**Table of work function and density of states near the Fermi level for films that contain ruthenium**

Each row of the table is one of 17 films that contain ruthenium. The columns give the work function and density of states near the Fermi level. All entries were obtained with PBEsol in CP2K 2026.2. The calculations used structures relaxed earlier with r2SCAN.

```
crystal           crystal structure    film  work function (eV)  DOS within 0.2 eV of the Fermi level (states/eV per atom)
PtRu(11-20)                 WC type   8.2 Å               5.134                                                       1.42
RuRe3(100)                     Imm2   4.1 Å               4.659                                                       0.91
VRu(110)                  CsCl type  12.6 Å               4.891                                                       1.32
NiRuSiGe(001)                  P2_1  13.9 Å               4.661                                                       0.37
TiRu(110)                 CsCl type  17.2 Å               4.650                                                       0.50
BaRu2As2(101)                I4/mmm  11.8 Å               4.254                                                       0.66
HfRu(110)                 CsCl type   9.1 Å               4.507                                                       0.61
V2RuMo(110)                 Heusler   6.4 Å               4.966                                                       0.85
PdRuSiGe(100)                  P2_1  14.4 Å               4.418                                                       0.29
Al5Ni2PtRu2(110)             P4/mmm   8.5 Å               4.878                                                       0.51
NiRu(11-20)                    R-3m   7.8 Å               4.648                                                       1.82
Al4CoNiRu2(100)              I4/mmm   8.3 Å               5.062                                                       0.76
RuB2(100)                      Pmmn   5.7 Å               5.183                                                       0.37
TiRuO4(100)                 P-42_1m   4.6 Å               6.122                                                       1.10
Al5CoRu4(110)                P4/mmm   8.3 Å               5.019                                                       0.97
Al3Ni2Ru(100)                  Cmmm   8.1 Å               4.900                                                       0.56
IrRuSi2(110)                 P4/mmm  10.5 Å               5.060                                                       0.32
```

In this table, the density of states near the Fermi level does not follow the work function in any clear way.